This table gathers the distance to the site's neighbours, density of states near the Fermi level and change in volume per atom of 9 point defects in crystals that contain magnesium, all computed at the PBE level with VASP.

\begin{tabular}{lrrrrr}
\hline
crystal & crystal structure & defect & mean distance to neighbours (Å) & DOS within 0.4 eV of the Fermi level (states/eV per atom) & change in volume (\%) \\
\hline
YMgTl & P-62m & 16.7\% Al & 3.27 & 0.4 & -0.966 \\
MgCd & P3m1 & 8.33\% Li & 3.15 & 0.4 & -0.921 \\
CaMg4Hf & P-6m2 & 16.7\% Y & 3.50 & 1.0 & -0.475 \\
Mg2Sc & I4\_1/amd & 6.25\% In & 3.33 & 0.9 & -0.407 \\
MgVAs2 & P6\_3/mmc & Ga-doped, cell of 32 atoms & 2.74 & 0.5 & -0.179 \\
Mg3FeB8 & Cmmm & Zn-doped, cell of 24 atoms & 2.44 & 0.3 & -0.066 \\
Mg4CdAg5 & P4/mmm & 6.25\% In & 2.94 & 0.3 & 0.351 \\
MgPd3 & I4/mmm & 16.7\% Cd & 2.86 & 0.3 & 4.058 \\
Mg6SnPbO2 & Fm-3m & S-doped, cell of 30 atoms & 2.46 & 0.2 & 5.493 \\
\hline
\end{tabular}

The change in volume per atom ranges from -0.966 % for YMgTl with 16.7% Al to 5.493 % for S-doped Mg6SnPbO2. Broadly speaking, change in volume per atom and density of states near the Fermi level move in opposite directions in this table. The trend fails for Mg2Sc with 6.25% In against YMgTl with 16.7% Al: Mg2Sc with 6.25% In leads in change in volume per atom (-0.407 % against -0.966 %), but its density of states near the Fermi level is higher (0.9 states/eV per atom against 0.4 states/eV per atom).